Listed below are the maximum atomic spin moment and maximum gap near the Fermi level of 7 point defects in crystals that contain potassium. All values were calculated with LDA using CP2K. The crystal structures were relaxed with r2SCAN before these calculations.

```
crystal,crystal structure,defect,max. spin moment of an atom (μB),max. gap near the Fermi level (eV)
KFeSe2,C2/c,"Mn-doped, cell of 32 atoms",3.38,0.2
KCl,rock salt,25% O,1.03,3.0
KBr,CsCl type,"Te-doped, cell of 32 atoms",0.81,2.7
KS,P-62m,"N-doped, cell of 36 atoms",0.67,0.6
K2NaAlF6,Fm-3m,"F vacancy, cell of 39 atoms",0.62,5.2
K2CO3,C2/c,25% B,0.34,3.5
K2BrClO6,R3m,"Se-doped, cell of 40 atoms",0.26,3.2
```

Crystals with a larger maximum gap near the Fermi level tend to have a smaller maximum atomic spin moment. An exception is KCl with 25% O: its maximum gap near the Fermi level is larger than that of N-doped KS (3.0 eV against 0.6 eV), yet its maximum atomic spin moment is larger (1.03 μB against 0.67 μB).

A further exception is found for the F vacancy in K2NaAlF6 and Se-doped K2BrClO6: the maximum gap near the Fermi level of the F vacancy in K2NaAlF6 is larger (5.2 eV against 3.2 eV), yet its maximum atomic spin moment is larger than that of Se-doped K2BrClO6 (0.62 μB against 0.26 μB). Mn-doped KFeSe2 has the largest maximum atomic spin moment of the table, 3.38 μB, and Se-doped K2BrClO6 the smallest, 0.26 μB.